Minimum direct gap, density and volume per atom across a set of crystals of space group P4/mmm

Listed below are minimum direct gap, density and volume per atom of 11 crystals of space group P4/mmm. Every value was calculated with SCAN using VASP 6.6.1.

```
crystal    minimum direct gap (eV)  density (g/cm³)  volume per atom (Å³)
KCdI2Br                       0.91            4.196                  38.4
K2PdCl4                       1.90            2.699                  28.7
SrCaO2                        1.45            3.819                  17.4
Ba2ScNbO6                     0.93            5.970                  14.1
BaTi2SnO6                     1.86            6.020                  12.4
SrTi2PbO6                     2.43            6.720                  12.0
SrTi2SnO6                     1.97            5.534                  11.9
BaZrAl2O6                     2.54            6.031                  10.4
BaTiAl2O6                     1.03            5.439                  10.2
HfAl2PbO6                     3.41            8.915                  10.0
SrZrAl2O6                     2.74            5.478                  10.0
```

Taking the 4 crystals that contain aluminium as one group, their mean volume per atom is 10.2 Å³, against 19.3 Å³ for the rest. The minimum direct gap and the volume per atom tend to move in opposite directions: a crystal whose minimum direct gap is larger usually has a smaller volume per atom. K2PdCl4 runs against this: its minimum direct gap is larger than that of BaTiAl2O6 (1.90 eV against 1.03 eV), yet its volume per atom, 28.7 Å³, is larger than the 10.2 Å³ of BaTiAl2O6.